Computed values of bulk modulus, transverse speed of sound and elastic constant C13 for crystals of space group P-3m1

This table presents the bulk modulus, transverse speed of sound and elastic constant C13 of 15 crystals of space group P-3m1. The values were computed with r2SCAN using the unnamed plane-wave code. The mean atomic mass is not a result of the calculations but follows directly from the chemical formula.

\begin{tabular}{lrrrr}
\hline
crystal & bulk modulus (GPa) & mean atomic mass (u) & transverse speed of sound (km/s) & C13 (GPa) \\
\hline
Mg3P2 & 66 & 27.0 & 3.629 & 30.8 \\
YAl2N3 & 218 & 30.8 & 5.072 & 86.0 \\
Sc5InN6 & 209 & 35.3 & 5.405 & 95.5 \\
Sr3Ti2RuO9 & 191 & 40.2 & 4.400 & 123.0 \\
ZrTiC2 & 241 & 40.8 & 5.434 & 128.7 \\
ScInCu2O4 & 145 & 43.9 & 2.832 & 108.2 \\
Mg3As2 & 59 & 44.6 & 2.746 & 27.6 \\
YGa2N3 & 200 & 45.1 & 3.563 & 93.9 \\
GaInCu2O4 & 152 & 47.0 & 2.712 & 111.2 \\
HfTi2CN2 & 254 & 52.4 & 4.735 & 146.5 \\
Zr4Al2CN & 139 & 55.6 & 4.243 & 88.1 \\
Y2InN3 & 172 & 55.8 & 3.838 & 88.6 \\
YIn2N3 & 177 & 60.1 & 3.587 & 92.4 \\
ZrHf2C2N & 249 & 81.0 & 4.212 & 120.7 \\
SiSn5 & 48 & 103.6 & 2.321 & 22.7 \\
\hline
\end{tabular}

- The transverse speed of sound is highest for ZrTiC2, with 5.434 km/s, and lowest for SiSn5, with 2.321 km/s.
- A higher bulk modulus is usually accompanied by a higher transverse speed of sound in this table.
- An exception is YGa2N3 compared with Zr4Al2CN. Its bulk modulus is higher: 200 GPa versus 139 GPa. Its transverse speed of sound is lower: 3.563 km/s versus 4.243 km/s.
- Those 3 crystals in the table that contain titanium average 4.856 km/s in transverse speed of sound, while the others average 3.680 km/s.
- The sequence YAl2N3 5.072 km/s, YGa2N3 3.563 km/s, YIn2N3 3.587 km/s shows no steady trend in the transverse speed of sound down the group.

Whether each of these crystals can actually be made is not settled by such calculations, and some are known only on paper.